**Computed band gap and effective electron mass for crystals of four elements**

The following table contains the band gap and effective electron mass of 10 crystals of four elements. These values were obtained by calculation with PW91, run in FLEUR MaX-R8.1. Relaxation of the crystal structures had been carried out beforehand with r2SCAN. No calculation was needed for the mean atomic mass, which was derived from the formula of each crystal.

| crystal | structure | mean atomic mass (u) | band gap (eV) | electron mass (mₑ) |
|---|---|---|---|---|
| La2ScAlO6 | I4/m | 44.58 | 3.6 | 0.730 |
| RbKCa2F6 | Fm-3m | 31.87 | 6.5 | 0.540 |
| RbKMg2F6 | Fm-3m | 28.72 | 7.4 | 0.495 |
| RbKCd2F6 | Fm-3m | 46.34 | 3.2 | 0.444 |
| BaHfSO2 | P4/mmm | 75.98 | 2.1 | 0.402 |
| MgPbTeSe | P3m1 | 109.52 | 0.8 | 0.381 |
| Cs2AgSbCl6 | Fm-3m | 70.81 | 1.3 | 0.352 |
| ZrTiSn2O6 | Fm-3m | 47.25 | 1.8 | 0.251 |
| MgSnTeSe | P3m1 | 87.40 | 0.3 | 0.224 |
| Zn4TeSe2S | P3m1 | 72.39 | 0.4 | 0.108 |

No crystal in the table exceeded La2ScAlO6 in effective electron mass (0.730 mₑ), and none fell below Zn4TeSe2S (0.108 mₑ). On the whole, where the band gap was larger, the effective electron mass was larger too. One exception was RbKMg2F6, whose band gap of 7.4 eV was larger than the 3.6 eV of La2ScAlO6, while its effective electron mass, 0.495 mₑ, was smaller than that of La2ScAlO6, 0.730 mₑ. A mean effective electron mass of 0.238 mₑ was found for the 3 crystals that contain selenium, against 0.459 mₑ for the rest.